Survey of crystals that contain oxygen: bulk modulus, density, elastic constant C44 and mean nearest-neighbour distance

Calculations with AM05+U in VASP 6.6.1 give the bulk modulus, density, elastic constant C44 and mean nearest-neighbour distance of the 10 crystals that contain oxygen listed below.

| crystal | bulk modulus (GPa) | density (g/cm³) | C44 (GPa) | mean nearest-neighbour distance (Å) |
|---|---|---|---|---|
| CaTiO3 (cubic perovskite) | 181.1 | 3.9 | 96.5 | 2.096 |
| TiO2 (P4_2/mnm) | 216.3 | 4.1 | 114.7 | 1.975 |
| SiO2 (P4_2/mnm) | 290.7 | 4.2 | 242.3 | 1.766 |
| SrTiO3 (cubic perovskite) | 176.7 | 5.1 | 110.8 | 2.123 |
| Sr3NiO4 (Pm-3m) | 99.0 | 5.2 | 54.3 | 2.487 |
| ZrO2 (P4_2/mnm) | 206.6 | 5.3 | 94.6 | 2.099 |
| ScGaCu2O4 (P-3m1) | 147.4 | 5.4 | 20.2 | 1.878 |
| GeO2 (P4_2/mnm) | 234.8 | 6.0 | 140.5 | 1.898 |
| GaInCu2O4 (P-3m1) | 139.6 | 6.3 | 19.6 | 1.894 |
| SnO2 (P4_2/mnm) | 194.6 | 6.8 | 90.7 | 2.072 |

The elastic constant C44 ranges from 19.6 GPa for GaInCu2O4 to 242.3 GPa for SiO2. As a rule, though not without exceptions, a higher bulk modulus goes with a higher elastic constant C44 in this table.

Compare ZrO2 with SrTiO3: a higher bulk modulus for ZrO2 (206.6 GPa against 176.7 GPa) comes with a lower elastic constant C44 (94.6 GPa against 110.8 GPa). The series SiO2 242.3 GPa, GeO2 140.5 GPa, SnO2 90.7 GPa replaces one element by the next one down its group. The elastic constant C44 decreases at every step.